# Crystals that contain nitrogen and their volume per atom and density

Using VASP at the r2SCAN level, we obtain the volume per atom and density for 11 crystals that contain nitrogen. The table below summarizes them. The mean atomic mass does not come from the calculations. It follows directly from the formula.

```
crystal  structure  mean atomic mass (u)  volume per atom (Å³)  density (g/cm³)
BN            R-3m                 12.41                  7.48             2.75
BN            Fmm2                 12.41                  9.48             2.17
Si3N4       P6_3/m                 20.04                 10.39             3.20
ZrTiN2        R-3m                 41.78                 10.82             6.41
HfTaN2        R-3m                 96.86                 11.04            14.57
TaCuN2        R-3m                 68.13                 12.43             9.10
Ga4PN3        Amm2                 43.99                 13.47             5.42
Hf2N        I4/mmm                123.66                 14.57            14.09
Ga4P3N        P3m1                 48.23                 17.96             4.46
Ga4Sb3N         Cm                 82.27                 23.76             5.75
Ga4Sb3N       P3m1                 82.27                 24.41             5.60
```

The table shows a general tendency for the mean atomic mass to rise as the density rises. One exception concerns ZrTiN2 and Ga4P3N: ZrTiN2 has the higher density, 6.41 g/cm³ compared with 4.46 g/cm³, but its mean atomic mass, 41.78 u, is lower than the 48.23 u of Ga4P3N. The heavier atoms of Ga4P3N would by themselves make it denser than ZrTiN2. The room they take up reverses this: the volume per atom is 17.96 Å³ for Ga4P3N and 10.82 Å³ for ZrTiN2.